This page collects mean nearest-neighbour distance, surface energy and ionisation energy for 18 films with (110) faces. All values come from PBEsol calculations in GPAW 26.7.0.

```
crystal,crystal structure,film,mean nearest-neighbour distance (Å),surface energy (J/m²),ionisation energy (eV)
RbI(110),CsCl type,18.5 Å,3.7430,0.14,4.98
KCl(110),CsCl type,7.9 Å,3.2040,0.21,5.52
Pb3SeS2(110),I4/mmm,9.0 Å,2.8810,0.30,4.40
HgTe(110),zinc blende,13.8 Å,2.7744,0.19,4.84
Sn4Pb2Te3Se3(110),P2/m,3.8 Å,2.7574,0.49,4.44
GaBi(110),zinc blende,9.0 Å,2.7301,0.42,4.09
Mg2Si(110),antifluorite,8.9 Å,2.6942,0.87,3.88
Rb2CuBr2Cl2(110),Cmce,9.8 Å,2.5989,0.16,5.51
ZrPtGe(110),half-Heusler,8.7 Å,2.5754,2.11,3.97
HgS(110),zinc blende,16.7 Å,2.5061,0.25,5.54
LiCl(110),rock salt,12.6 Å,2.4582,0.38,6.61
AlAs(110),zinc blende,6.1 Å,2.4490,0.86,5.38
LaSO(110),Cmce,8.0 Å,2.1963,0.97,3.65
BAs(110),zinc blende,21.9 Å,2.0531,1.70,5.07
Si3Ge2C3(110),Fmm2,9.5 Å,1.9483,1.74,4.77
GeSnO4(110),I4_1md,6.9 Å,1.8973,1.08,8.07
GeO2(110),rutile,12.5 Å,1.8577,1.06,7.92
HfSiO4(110),I4_1/amd,4.7 Å,1.7364,1.38,7.87
```

The table places ZrPtGe(110) at one end of the surface energy range, with 2.11 J/m², and RbI(110) at the other, with 0.14 J/m². As a rule, where the mean nearest-neighbour distance is larger, the surface energy is lower. The tendency does not hold for ZrPtGe(110) and GeO2(110). With 2.5754 Å against 1.8577 Å, ZrPtGe(110) has the larger mean nearest-neighbour distance, yet its surface energy (2.11 J/m²) is higher than that of GeO2(110) (1.06 J/m²). With 2.5989 Å and 2.5754 Å, Rb2CuBr2Cl2(110) and ZrPtGe(110) hardly differ in mean nearest-neighbour distance. Their surface energies, 0.16 J/m² and 2.11 J/m², differ clearly. A mean surface energy of 1.50 J/m² holds for the 4 crystals that contain germanium, against 0.59 J/m² for the remaining ones.